For 9 crystals of space group Pmn2_1, the Young's modulus, bulk modulus and density were calculated with MACE-MPA-0 using MACE 0.3.16. The results are collected in the following table.

| crystal | Young's modulus (GPa) | bulk modulus (GPa) | density (g/cm³) |
|---|---|---|---|
| GaNi2Bi | 73 | 86.86 | 10.120 |
| Al3Ga3As4P2 | 99 | 79.22 | 3.997 |
| Si2SnC | 101 | 91.60 | 4.243 |
| NbAlO4 | 113 | 122.47 | 3.696 |
| PtIrGe2 | 165 | 164.12 | 13.567 |
| HfNiSi2 | 173 | 154.41 | 8.682 |
| TaIrO4 | 204 | 213.02 | 10.389 |
| Mn2CoNiP2 | 220 | 130.06 | 7.072 |
| Ru2SiGe | 273 | 195.86 | 8.734 |

TaIrO4 shows the highest bulk modulus, 213.02 GPa, whereas Al3Ga3As4P2 shows the lowest, 79.22 GPa. On the whole, the Young's modulus is higher where the bulk modulus is higher, though the tendency is not strict. Comparing PtIrGe2 with Mn2CoNiP2 gives a counterexample. The bulk modulus is higher for PtIrGe2 (164.12 GPa against 130.06 GPa), while the Young's modulus is lower (165 GPa against 220 GPa).